For each of 12 tellurium-doped crystals that contain arsenic, the table gives the change in volume per atom and distance to the site's neighbours, computed with GFN1-xTB using the tblite 0.8.0 code.

| crystal | crystal structure | defect | change in volume (%) | mean distance to neighbours (Å) |
|---|---|---|---|---|
| Al4AsP3 | R3m | Te-doped, cell of 32 atoms | 3.4 | 2.637 |
| Al4Ga2As5P | P3m1 | Te-doped, cell of 36 atoms | 2.8 | 2.637 |
| GaAlAs2 | I-4m2 | Te-doped, cell of 32 atoms | 3.2 | 2.690 |
| AlGaAsP | I2_12_12_1 | Te-doped, cell of 32 atoms | 3.4 | 2.692 |
| Al2GaAs3 | Imm2 | Te-doped, cell of 30 atoms | 2.5 | 2.707 |
| GaAs | I-4m2 | Te-doped, −3% biaxial strain in the (001) plane, cell of 32 atoms | 2.1 | 2.712 |
| Al3Ga3As5P | P3m1 | Te-doped, cell of 48 atoms | 2.3 | 2.730 |
| Ga4SbAs2P | R3m | Te-doped, cell of 32 atoms | 1.4 | 2.743 |
| AlGa2As3 | Pm | Te-doped, cell of 24 atoms | 4.2 | 2.760 |
| Al5GaAs2P4 | Cm | Te-doped, cell of 36 atoms | 1.2 | 2.769 |
| In4SbAsP2 | P-42m | Te-doped, cell of 32 atoms | 0.8 | 2.841 |
| InAs | wurtzite | Te-doped, cell of 36 atoms | 0.5 | 2.879 |

Where the distance to the site's neighbours is larger, the change in volume per atom is usually smaller. The comparison of Te-doped AlGa2As3 with Te-doped Al4Ga2As5P goes against the trend. With 2.760 Å to 2.637 Å, Te-doped AlGa2As3 has the larger distance to the site's neighbours, but with 4.2 % to 2.8 %, its change in volume per atom is the larger of the two. Among the 8 crystals that contain aluminium, the mean distance to the site's neighbours comes to 2.703 Å, whereas the other crystals average 2.794 Å. Te-doped AlGa2As3 (2.760 Å) and Te-doped Al5GaAs2P4 (2.769 Å) are a near match in distance to the site's neighbours. In change in volume per atom, however, they stand well apart, at 4.2 % and 1.2 %.